Here we collect the formation energy, Fermi velocity and lattice parameter a of 9 crystals with the Heusler structure. Every value was calculated with PBE, using GPAW 26.7.0.

| crystal | formation energy (eV/atom) | mean Fermi velocity (×10⁵ m/s) | a (Å) |
|---|---|---|---|
| ZnCo2C | 0.918 | 1.723 | 5.4002 |
| Ni2RuSn | 0.092 | 1.539 | 6.0504 |
| Li2LaGa | −0.266 | 3.617 | 6.9117 |
| NbMn2Al | −0.280 | 2.282 | 5.9992 |
| Ta2RuRe | −0.351 | 4.435 | 6.3754 |
| Al2CoCu | −0.361 | 5.366 | 5.8460 |
| BePt2Si | −0.448 | 7.282 | 5.9443 |
| AlGaNi2 | −0.505 | 7.021 | 5.8141 |
| Al2CoPt | −0.743 | 6.394 | 5.9825 |

Of all the crystals in the table, ZnCo2C has the highest formation energy at 0.918 eV/atom, while Al2CoPt has the lowest formation energy at −0.743 eV/atom. The formation energy and the Fermi velocity mostly pull in opposite directions here: a higher formation energy usually comes with a lower Fermi velocity. Not all crystals follow this pattern. The formation energy is higher for BePt2Si (−0.448 eV/atom) than for Al2CoPt (−0.743 eV/atom), whereas the Fermi velocity of BePt2Si (7.282 ×10⁵ m/s) is higher than that of Al2CoPt (6.394 ×10⁵ m/s). If we split the table, the 4 crystals that contain aluminium come to a mean formation energy of −0.472 eV/atom, against −0.011 eV/atom for all others.